# Computed volume per atom and density for crystals that contain tin

We consider 17 crystals that contain tin. Their volume per atom and density were calculated at the rev-vdW-DF2 level with CP2K 2026.2 and are listed in the table. Unlike the other columns, the mean atomic mass is fixed by the formula and was not calculated.

```
crystal             structure  mean atomic mass (u)  volume per atom (Å³)  density (g/cm³)
InCuSnBi                 P3m1                   127                 26.43            7.949
Ge2SnSb2Te6               R3m                   116                 32.35            5.940
PdSn                     Pnma                   113                 20.39            9.166
ZnSnSb2                 I-42d                   107                 33.13            5.358
ZnSnTeSe                P-6m2                    98                 34.77            4.665
Sn3As4                 P6_3/m                    94                 33.78            4.605
Ge3Sn                    P3m1                    84                 27.13            5.150
Hf2Sn2Se3S5                Pm                    83                 24.07            5.701
CdSnS2                  P-4m2                    74                 30.30            4.046
ZnSnAsP                    Cc                    72                 24.88            4.839
SnC                  wurtzite                    65                 16.71            6.494
BaSnO3       cubic perovskite                    61                 14.86            6.797
SnGeSiC                  Pmm2                    58                 18.78            5.116
ZrSnS4                   Imma                    56                 23.67            3.954
SnO2                     Pbcn                    50                 12.47            6.689
Zr3SnO8                  Amm2                    43                 11.59            6.212
GeSnO4                   Pnc2                    43                 11.04            6.402
```

The mean atomic mass and the volume per atom broadly rise together: a higher mean atomic mass usually goes with a larger volume per atom. PdSn runs against this trend. Its mean atomic mass is higher than that of CdSnS2 (113 u against 74 u), yet its volume per atom is smaller (20.39 Å³ against 30.30 Å³). Of all entries, ZnSnTeSe shows the largest volume per atom and GeSnO4 the smallest, at 34.77 Å³ and 11.04 Å³ respectively.